A look at surface energy and mean nearest-neighbour distance across films that contain magnesium

Below you'll find the surface energy and mean nearest-neighbour distance of 10 films that contain magnesium. Everything was calculated in LAMMPS 22 Jul 2025 at the rigid-ion Morse level.

| crystal | crystal structure | film | surface energy (J/m²) | mean nearest-neighbour distance (Å) |
|---|---|---|---|---|
| Mg5ZnO6(100) | C2/m | 6.3 Å | 1.104 | 2.107 |
| MgZn4O5(110) | I4/mmm | 4.3 Å | 1.013 | 2.078 |
| MgNiO2(11-20) | R-3m | 4.5 Å | 2.076 | 2.058 |
| MgZn2O3(001) | Immm | 13.5 Å | 1.980 | 2.051 |
| MgZnO2(11-20) | R-3m | 7.5 Å | 1.977 | 2.033 |
| Mg2ZnO3(100) | P2_1/m | 15.3 Å | 2.747 | 2.027 |
| MgCo3O4(100) | C2/m | 9.5 Å | 2.503 | 1.984 |
| MgO(10-10) | wurtzite | 11.4 Å | 1.221 | 1.957 |
| MgCoO2(100) | Pmn2_1 | 8.2 Å | 1.239 | 1.951 |
| MgTi2O5(001) | Cmcm | 15.2 Å | 1.414 | 1.856 |

Of all the crystals listed, Mg2ZnO3(100) comes out with the highest surface energy, 2.747 J/m², while MgZn4O5(110) has the lowest, 1.013 J/m². As far as this table goes, surface energy and mean nearest-neighbour distance look unrelated.